**Volume per atom and band gap of crystals that contain hydrogen**

The volume per atom and band gap of 7 crystals that contain hydrogen were calculated with rev-vdW-DF2 in CP2K, and the results are collected in the following table.

```
crystal          volume per atom (Å³)  band gap (eV)
KH (rock salt)                   22.3          3.425
BaAlSiH (P3m1)                   21.0          0.734
SrAlSiH (P3m1)                   18.9          0.632
CaScH2N (P-6m2)                  18.5          0.586
BaGeH4 (P4/nmm)                  13.8          0.000
MoH (P4_2/mmc)                    9.5          0.000
SiH2Se (P4/mmm)                  13.8          0.000
```

The volume per atom is largest for KH, at 22.3 Å³, and smallest for MoH, at 9.5 Å³. If we order the crystals by volume per atom, the band gap mostly increases along the list, so a larger volume per atom tends to come with a larger band gap.